### Computed work function and density of states near the Fermi level of films with (111) faces

For 14 films with (111) faces we compute the work function and density of states near the Fermi level with PBE in SIESTA. The table gives the values. Before these calculations, we relax the crystal structures with PBEsol.

| crystal | crystal structure | film | work function (eV) | DOS within 0.2 eV of the Fermi level (states/eV per atom) |
|---|---|---|---|---|
| NiSi2(111) | fluorite | 12.5 Å | 4.44 | 0.313 |
| HfAl3(111) | Cu3Au type | 16.4 Å | 4.15 | 0.386 |
| CoSi2(111) | fluorite | 18.4 Å | 5.00 | 0.475 |
| Fe3Ge(111) | Cu3Au type | 8.3 Å | 4.43 | 0.653 |
| W(111) | bcc | 5.5 Å | 3.76 | 0.792 |
| VIr3(111) | Cu3Au type | 11.0 Å | 5.13 | 0.830 |
| Co3Au(111) | Cu3Au type | 6.3 Å | 4.79 | 0.841 |
| AlPt3(111) | Cu3Au type | 6.7 Å | 5.12 | 0.895 |
| AuPd2(111) | – | 13 Å, Au at the surface | 5.28 | 1.305 |
| Ni3Cu(111) | Cu3Au type | 4.0 Å | 4.96 | 1.395 |
| TaCo3(111) | Cu3Au type | 8.3 Å | 4.63 | 1.584 |
| Sc3In(111) | – | 8 Å, In at the surface | 3.25 | 1.612 |
| Ti2Ni(111) | antifluorite | 16.7 Å | 2.26 | 1.668 |
| Pd(111) | fcc | 8.9 Å | 5.19 | 2.215 |

Among the crystals, Pd(111) reaches the highest density of states near the Fermi level with 2.215 states/eV per atom, while NiSi2(111) shows the lowest density of states near the Fermi level with 0.313 states/eV per atom. We find no clear connection between the density of states near the Fermi level and the work function here. The density of states near the Fermi level barely separates TaCo3(111) (1.584 states/eV per atom) from Sc3In(111) (1.612 states/eV per atom), while the work function does: 4.63 eV against 3.25 eV.